The following table contains the formation energies of 9 crystals of space group Cm. None of the values are measured. They were obtained from calculations with r2SCAN in GPAW. The mean atomic mass is derived from the composition given by the formula, not from any calculation.

| crystal | mean atomic mass (u) | formation energy (eV/atom) |
|---|---|---|
| Nb3AsP2 | 69.26 | -1.004 |
| Hf2Ta4WC7 | 96.34 | -0.748 |
| Ti3VO8 | 26.88 | -3.121 |
| Al8In2SbAs4P5 | 51.09 | -0.572 |
| HfTiC2 | 62.59 | -1.026 |
| SnPb5Se3S3 | 123.98 | -0.629 |
| Sc2AlB5N8 | 17.69 | -1.099 |
| Sc3B5N8 | 18.81 | -1.181 |
| YSc2Al3N6 | 28.65 | -1.543 |

Of all the entries, Ti3VO8 shows the lowest formation energy and Al8In2SbAs4P5 the highest, with values of -3.121 eV/atom and -0.572 eV/atom respectively. In general, the mean atomic mass is higher where the formation energy is higher, with some exceptions. Not every pair follows this rule. With -0.572 eV/atom against -1.004 eV/atom, Al8In2SbAs4P5 has a higher formation energy than Nb3AsP2, but its mean atomic mass is lower: 51.09 u compared with 69.26 u.